Calculations with PBEsol, run in VASP, provide the lattice parameter c and minimum optical phonon frequency of the 15 crystals of the CdI2 type listed below.

```
crystal,c (Å),min. optical phonon at Γ (cm⁻¹)
LiAg2,6.8775,54.13
In2Ni,6.3667,64.20
PtRu2,6.6419,83.30
LiCu2,6.4041,86.78
Cu2Rh,6.2577,101.05
NbRe2,2.7322,105.93
Co2Ir,6.1286,110.96
NbTe2,6.6787,111.11
Ni2Rh,6.1317,115.65
SrGe2,5.0705,120.37
Ta2Mo,2.8483,123.27
Co2Ni,6.0053,128.14
MgSi2,4.8494,130.31
Al2Ni,6.0474,171.12
WMo2,2.7213,177.51
```

Of all the entries, WMo2 shows the highest minimum optical phonon frequency (177.51 cm⁻¹) and LiAg2 the lowest (54.13 cm⁻¹). As a rule, those crystals whose lattice parameter c is larger have a minimum optical phonon frequency that is lower.

Not every pair follows the trend. Al2Ni, whose lattice parameter c is larger than that of NbRe2 (6.0474 Å versus 2.7322 Å), has a minimum optical phonon frequency of 171.12 cm⁻¹, which is higher than the 105.93 cm⁻¹ found for NbRe2. With lattice parameters c of 2.7322 Å and 2.7213 Å, NbRe2 and WMo2 are almost alike in this respect, whereas their minimum optical phonon frequencies, 105.93 cm⁻¹ and 177.51 cm⁻¹, are clearly apart.